This report covers 11 films with (010) faces. For each of them I calculated the electron affinity, ionisation energy and minimum direct gap with PBEsol+D3(BJ) in GPAW, and the table gives the values. For the structures I used geometries previously relaxed with PBEsol.

| crystal | crystal structure | film | electron affinity (eV) | ionisation energy (eV) | minimum direct gap (eV) |
|---|---|---|---|---|---|
| AlGa2SbAs2(010) | Imm2 | 8.3 Å | 4.11 | 4.8 | 0.944 |
| ZnCd2SeS2(010) | Imm2 | 18.2 Å | 4.45 | 5.8 | 1.325 |
| SiO2(010) | Cc | 8.7 Å | 4.40 | 6.2 | 1.844 |
| Si2GeC(010) | Cm | 3.4 Å | 4.04 | 4.8 | 1.017 |
| Zn3HgS4(010) | Cm | 7.7 Å | 4.10 | 6.1 | 2.000 |
| GeTe2O6(010) | P2_1/c | 13.7 Å | 4.16 | 6.5 | 2.373 |
| Li5BrCl4(010) | Immm | 10.3 Å | 0.88 | 6.1 | 5.181 |
| In3SbAsP(010) | Imm2 | 4.4 Å | 3.68 | 4.7 | 1.037 |
| MgCdSe2(010) | Pmn2_1 | 8.5 Å | 4.11 | 6.2 | 2.117 |
| Al2GaAsP2(010) | Imm2 | 5.9 Å | 5.06 | 5.3 | 0.692 |
| Ga2InAsP2(010) | Imm2 | 4.0 Å | 3.77 | 5.0 | 1.200 |

The minimum direct gap ranges from 0.692 eV for Al2GaAsP2(010) to 5.181 eV for Li5BrCl4(010). I see a general tendency for a higher ionisation energy to go with a larger minimum direct gap. The trend does not hold for Al2GaAsP2(010) and In3SbAsP(010). Although the ionisation energy of Al2GaAsP2(010) is higher (5.3 eV compared with 4.7 eV), its minimum direct gap of 0.692 eV is smaller than the 1.037 eV of In3SbAsP(010). The mean minimum direct gap differs between the two groups, at 0.968 eV for the 4 crystals that contain arsenic and 2.265 eV for all others.